**Density, density of states near the Fermi level, formation energy and volume per atom for a set of crystals of space group P2_1/m**

For 6 crystals of space group P2_1/m, the table gives density, density of states near the Fermi level, formation energy and volume per atom as calculated with LDA in SIESTA.

| crystal | density (g/cm³) | DOS within 0.2 eV of the Fermi level (states/eV per atom) | formation energy (eV/atom) | volume per atom (Å³) |
|---|---|---|---|---|
| HfTiB2 | 9.08 | 0.52 | -0.8452 | 11.342 |
| Pd3Ir | 15.19 | 1.48 | 0.0802 | 13.980 |
| WMo | 15.19 | 0.54 | -0.0042 | 15.298 |
| PdIrSi2 | 10.36 | 0.26 | -0.7149 | 14.214 |
| CoPdSi2 | 7.26 | 0.30 | -0.6611 | 12.675 |
| Ti2CoCu | 6.97 | 1.02 | -0.1838 | 13.006 |

A higher density tends to go with a larger volume per atom. HfTiB2 and Ti2CoCu run against this: HfTiB2 has the higher density (9.08 g/cm³ against 6.97 g/cm³), yet its volume per atom is smaller (11.342 Å³ against 13.006 Å³). The density of a crystal follows from two numbers: the mean atomic mass in u and the volume per atom in Å³. Their ratio, times 1.6605, is the density in g/cm³. Of all entries, WMo has the largest volume per atom (15.298 Å³) and HfTiB2 the smallest (11.342 Å³).